## A table of work function and net spin moment per atom for films with (110) faces that contain nickel

Here are 11 films with (110) faces that contain nickel, each with its work function and net spin moment per atom as calculated with PBEsol in VASP. The structures come from an earlier relaxation with PBE.

| crystal | crystal structure | film | work function (eV) | net moment per atom (μB) |
|---|---|---|---|---|
| CoNiPt2(110) | Pmmm | 8.7 Å | 5.38 | 0.86 |
| Ni2AuIr(110) | Pmmm | 4.3 Å | 5.33 | 0.58 |
| Ni2PdPt(110) | Pmmm | 8.7 Å | 5.31 | 0.55 |
| FeCoNi2Si4(110) | – | 9 Å, Fe at the surface | 4.93 | 0.17 |
| BeFeNi2(110) | P4/mmm | 7.2 Å | 4.86 | 0.80 |
| Al5Fe2Ni7(110) | – | 14 Å, Fe at the surface | 4.78 | 0.52 |
| MnAl2Ni(110) | P4/mmm | 9.9 Å | 4.72 | 0.64 |
| MnAlNiPd(110) | P4mm | 8.3 Å | 4.67 | 1.10 |
| FeNi(110) | P4/mmm | 10.7 Å | 4.67 | 1.67 |
| MnNi2Ge(110) | Heusler | 8.2 Å | 4.63 | 1.08 |
| Fe3Ni2(110) | I4/mmm | 7.1 Å | 4.59 | 1.92 |

The net spin moment per atom is largest for Fe3Ni2(110) (1.92 μB) and smallest for FeCoNi2Si4(110) (0.17 μB). Where the work function is larger, the net spin moment per atom is usually smaller. CoNiPt2(110) and Al5Fe2Ni7(110) run the other way. The work function of CoNiPt2(110), at 5.38 eV, is larger than the 4.78 eV of Al5Fe2Ni7(110), yet the net spin moment per atom of CoNiPt2(110) is larger, at 0.86 μB against 0.52 μB.